Point defects in crystals that contain germanium and their density of states near the Fermi level and defect formation energy

The calculations used PBE in VASP and cover 15 point defects in crystals that contain germanium. For each, the table gives the density of states near the Fermi level and defect formation energy.

\begin{tabular}{lrrrr}
\hline
crystal & crystal structure & defect & DOS within 0.4 eV of the Fermi level (states/eV per atom) & defect formation energy (eV) \\
\hline
Ti5Ge3 & P6\_3/mcm & Ti interstitial, cell of 33 atoms & 0.79 & 2.3 \\
Zr3Ag4Ge2 & P-62m & Ag vacancy (9-fold site), cell of 26 atoms & 0.49 & 0.1 \\
MoGe2 & Pnma & Ge vacancy (8-fold site), cell of 23 atoms & 0.44 & 2.2 \\
Ta2W2Si7Ge & Imm2 & Si vacancy (site 4 of 7), cell of 23 atoms & 0.38 & 2.9 \\
TaGe2 & P6\_222 & Ta vacancy, cell of 26 atoms & 0.35 & 2.0 \\
Pd3PtGe4 & Pm & Ge-on-Pt antisite, cell of 32 atoms & 0.34 & 2.3 \\
Ge3Pb & P-4m2 & Ge vacancy (next to 2 Ge and 2 Pb), cell of 31 atoms & 0.32 & 0.8 \\
Ta3Si5Ge & C2 & Ta vacancy (10-fold site), cell of 26 atoms & 0.30 & 3.0 \\
Na2Al2SiGe & P4mm & Al vacancy, cell of 23 atoms & 0.24 & 1.3 \\
Ge3Sn & P6\_3mc & Sn interstitial, cell of 33 atoms & 0.22 & 2.3 \\
Si4Ge3C & P-43m & C vacancy, cell of 31 atoms & 0.22 & 0.0 \\
CaBe2Ge2 & P4/nmm & Ca-on-Ge antisite (5-fold site), cell of 30 atoms & 0.22 & 3.0 \\
Ge3C & P3m1 & Ge interstitial, cell of 33 atoms & 0.20 & 2.7 \\
Si2GeC & P-4m2 & Ge interstitial, cell of 33 atoms & 0.18 & 2.1 \\
SiGe4C & P3m1 & Si-on-Ge antisite (site 3 of 4), cell of 24 atoms & 0.11 & -0.1 \\
\hline
\end{tabular}

We find no clear link between the density of states near the Fermi level and the defect formation energy in this set. Each defect is neutral. The reported energies correspond to exchange of atoms with the pure elements.